**Computed ionisation energy and band gap for films that contain tellurium**

Below are 13 films that contain tellurium with their ionisation energy and band gap, each calculated with PBEsol using the unnamed plane-wave code.

```
crystal             crystal structure                    film  ionisation energy (eV)  band gap (eV)
Pb2TeSe(001)                     C2/m                  14.5 Å                    4.13           0.50
PbTe(11-20)                 NiAs type                   9.0 Å                    4.50           0.58
Sn2Pb3Te4Se(100)                 I4mm                   8.9 Å                    4.54           0.43
ZnSnTeSe(11-20)                   R3m                   6.1 Å                    4.56           0.22
Ge2SnTe2Se(010)                    Cm                   6.3 Å                    4.67           0.39
ScGe2SbTe5(010)                    Cm                   8.9 Å                    4.67           0.26
Ge3Sn3Te3SeS2(010)                 Cm                  12.4 Å                    4.72           0.66
Pb5Te2Se2S(11-20)                 R3m                   4.4 Å                    4.79           1.38
CdTe(110)                 zinc blende                  11.5 Å                    5.24           1.30
Sc2TeS2(010)                     Immm                  10.1 Å                    5.48           1.14
Cd2TeSe(110)                        –  9 Å, Se at the surface                    5.49           1.16
Zn5Te2S3(100)                      C2                   4.5 Å                    5.90           2.14
TeO2(101)                    P4_12_12                   8.1 Å                    6.06           2.33
```

The band gap is largest for TeO2(101), with 2.33 eV, and smallest for ZnSnTeSe(11-20), with 0.22 eV. Crystals with a higher ionisation energy mostly have a larger band gap as well, though the trend is not strict. The trend does not hold for ScGe2SbTe5(010) and PbTe(11-20). With 4.67 eV against 4.50 eV, ScGe2SbTe5(010) has the higher ionisation energy, and still its band gap, at 0.26 eV, is smaller than that of PbTe(11-20), at 0.58 eV. The mean band gap is 0.42 eV for the 4 crystals that contain tin and 1.20 eV for all others.